# Mean nearest-neighbour distance, minimum optical phonon frequency and Debye temperature for a set of crystals of three elements

The table lists the mean nearest-neighbour distance, minimum optical phonon frequency and Debye temperature of 7 crystals of three elements, calculated with r2SCAN in VASP.

```
crystal                   mean nearest-neighbour distance (Å)  min. optical phonon at Γ (cm⁻¹)  elastic Debye temperature (K)
CsHgSb (P6_3/mmc)                                       3.247                            26.63                          138.6
AlIn2Sb3 (P3m1)                                         2.752                            36.16                          228.3
InCuTe2 (I-42d)                                         2.645                            50.18                          204.2
CaMg2Bi2 (P-3m1)                                        2.996                            58.64                          226.9
InAlN2 (Pmc2_1)                                         1.956                            98.54                          560.8
HfWC (P3m1)                                             2.185                           118.03                          406.4
KNiF3 (cubic perovskite)                                2.170                           139.64                          460.5
```

A larger mean nearest-neighbour distance is mostly accompanied by a lower Debye temperature. AlIn2Sb3 deviates from this trend: its mean nearest-neighbour distance (2.752 Å) exceeds that of InCuTe2 (2.645 Å), yet its Debye temperature (228.3 K) is higher than that of InCuTe2 (204.2 K). Among the listed crystals, Debye temperature is highest for InAlN2 (560.8 K) and lowest for CsHgSb (138.6 K).